# Electron affinity and minimum direct gap of films that contain indium

The following table collects calculated electron affinity and minimum direct gap for 7 films that contain indium. We obtain them with r2SCAN+D4 in the unnamed code. A relaxation with PBEsol precedes these calculations and supplies the structures.

| crystal | crystal structure | film | electron affinity (eV) | minimum direct gap (eV) |
|---|---|---|---|---|
| InF3(11-20) | R-3c | 13.5 Å | 6.415 | 3.636 |
| In2PN(110) | Pmc2_1 | 16.6 Å | 4.754 | 0.684 |
| GaIn3N4(11-20) | R3m | 8.6 Å | 4.661 | 0.707 |
| In2AsP(11-20) | R3m | 6.3 Å | 4.516 | 1.075 |
| GaInSb2(11-20) | R3m | 11.2 Å | 3.981 | 0.768 |
| GaIn2Sb2As(100) | Imm2 | 8.8 Å | 3.768 | 1.097 |
| AlIn4Sb2P3(010) | R3m | 4.3 Å | 3.559 | 2.020 |

The electron affinity ranges from 3.559 eV for AlIn4Sb2P3(010) to 6.415 eV for InF3(11-20). Knowing the electron affinity of a crystal in this table tells us little about its minimum direct gap. Splitting the table, we find a mean electron affinity of 3.769 eV for the 3 crystals that contain antimony and of 5.087 eV for all others.